# A table of degree of spin polarisation near the Fermi level, net spin moment per atom and formation energy for crystals of space group Fm-3m

In this example, GPAW 26.7.0 and PBE were used to calculate the degree of spin polarisation near the Fermi level, net spin moment per atom and formation energy for 8 crystals of space group Fm-3m, and the results are collected in the table below.

```
crystal    degree of spin polarisation (%)  net moment per atom (μB)  formation energy (eV/atom)
Ti3Mo                                   12                       0.5                        0.01
Fe3Sn                                   44                       1.6                        0.08
ZnRePb2O6                               44                       0.1                       -1.29
K2NiAgF6                                99                       0.1                       -2.04
HfCrF6                                 100                       0.5                       -3.16
CrMoS6                                  21                       0.2                        0.10
Y2MnFeO6                                85                       0.7                       -2.26
Sc2MnFeO6                               36                       0.5                       -1.89
```

One trend stands out: when the degree of spin polarisation near the Fermi level is higher, the formation energy is in most cases lower. Looking closely, Fe3Sn and Sc2MnFeO6 do not fit the pattern. The degree of spin polarisation near the Fermi level is 44 % for Fe3Sn and 36 % for Sc2MnFeO6, while the formation energy is 0.08 eV/atom for Fe3Sn and -1.89 eV/atom for Sc2MnFeO6, so the formation energy of Fe3Sn is higher.